I calculated the density and volume per atom of 8 crystals that contain gold with HSE03 in the unnamed code, and the results are in the table below. The mean atomic mass column does not come from the calculations but from the chemical formula.

```
crystal     structure  mean atomic mass (u)  density (g/cm³)  volume per atom (Å³)
AuSn4            Ccce                   134             8.77                25.442
In2Au2SnSb        R3m                   144             9.58                24.951
In2Au2PdSb        R3m                   142            10.36                22.747
In2CuAu2Sb        R3m                   135             9.94                22.527
CuAuSn           R-3m                   126            10.83                19.389
AuGe4            Ccce                    97             8.50                19.050
AuSi4            Ccce                    62             6.37                16.119
AuPd5C2            C2                    94            11.60                13.475
```

There is a general tendency for the volume per atom and the mean atomic mass to rise together, though not in every case. Compare AuSn4 and In2Au2PdSb: the volume per atom is larger for AuSn4 (25.442 Å³, against 22.747 Å³), but the mean atomic mass is lower (134 u, against 142 u).

These results don't settle whether the crystals can be made. Some of them exist only on paper.